Distance to the site's neighbours and maximum gap near the Fermi level for a set of point defects in crystals that contain silicon

In this exercise we examine 7 point defects in crystals that contain silicon. The table reports their distance to the site's neighbours and maximum gap near the Fermi level, each calculated with LDA as implemented in SIESTA 5.4.2.

```json
[
  {"crystal": "ZnSiN2", "crystal structure": "R3m", "defect": "14.3% B", "mean distance to neighbours (Å)": 1.44, "max. gap near the Fermi level (eV)": 1.5},
  {"crystal": "SiGeN2O", "crystal structure": "P2_1", "defect": "16.7% B", "mean distance to neighbours (Å)": 1.54, "max. gap near the Fermi level (eV)": 3.7},
  {"crystal": "SiO2", "crystal structure": "rutile", "defect": "12.5% N", "mean distance to neighbours (Å)": 1.79, "max. gap near the Fermi level (eV)": 4.3},
  {"crystal": "Si3N4", "crystal structure": "P6_3/m", "defect": "12.5% C", "mean distance to neighbours (Å)": 1.83, "max. gap near the Fermi level (eV)": 2.2},
  {"crystal": "SiC", "crystal structure": "P6_3mc", "defect": "6.25% Ni", "mean distance to neighbours (Å)": 1.93, "max. gap near the Fermi level (eV)": 0.8},
  {"crystal": "Si2SnC3", "crystal structure": "P3m1", "defect": "N-doped, cell of 24 atoms", "mean distance to neighbours (Å)": 2.04, "max. gap near the Fermi level (eV)": 0.6},
  {"crystal": "Si", "crystal structure": "diamond", "defect": "1.85% P", "mean distance to neighbours (Å)": 2.35, "max. gap near the Fermi level (eV)": 0.4}
]
```

- The largest distance to the site's neighbours in the table belongs to Si with 1.85% P (2.35 Å), the smallest to ZnSiN2 with 14.3% B (1.44 Å).
- On the whole, crystals with a larger maximum gap near the Fermi level have a smaller distance to the site's neighbours.
- One exception is SiO2 with 12.5% N. Its maximum gap near the Fermi level of 4.3 eV exceeds the 1.5 eV of ZnSiN2 with 14.3% B, while its distance to the site's neighbours, at 1.79 Å, is larger than that of ZnSiN2 with 14.3% B, at 1.44 Å.